For 6 crystals of two elements I computed mean nearest-neighbour distance, density and maximum atomic spin moment at the PBEsol level in VASP. The table gives the values.

```
crystal    structure  mean nearest-neighbour distance (Å)  density (g/cm³)  max. spin moment of an atom (μB)
MoO2          rutile                               1.9924              6.3                              1.66
Fe4Ni         I4/mmm                               2.4345              8.4                              2.62
In2Fe3          R-3m                               2.5297              8.7                              2.03
CoCu       NiAs type                               2.4555              9.4                              1.52
GdNi2    cubic Laves                               2.6463             10.3                              6.78
CoPd            Pmma                               2.5600             10.8                              1.90
```

The largest mean nearest-neighbour distance in the table belongs to GdNi2 (2.6463 Å), the smallest to MoO2 (1.9924 Å). Crystals with a higher density mostly have a larger mean nearest-neighbour distance as well. This does not hold for CoCu and In2Fe3. Although CoCu has the higher density (9.4 g/cm³ against 8.7 g/cm³), its mean nearest-neighbour distance of 2.4555 Å is smaller than that of In2Fe3, 2.5297 Å.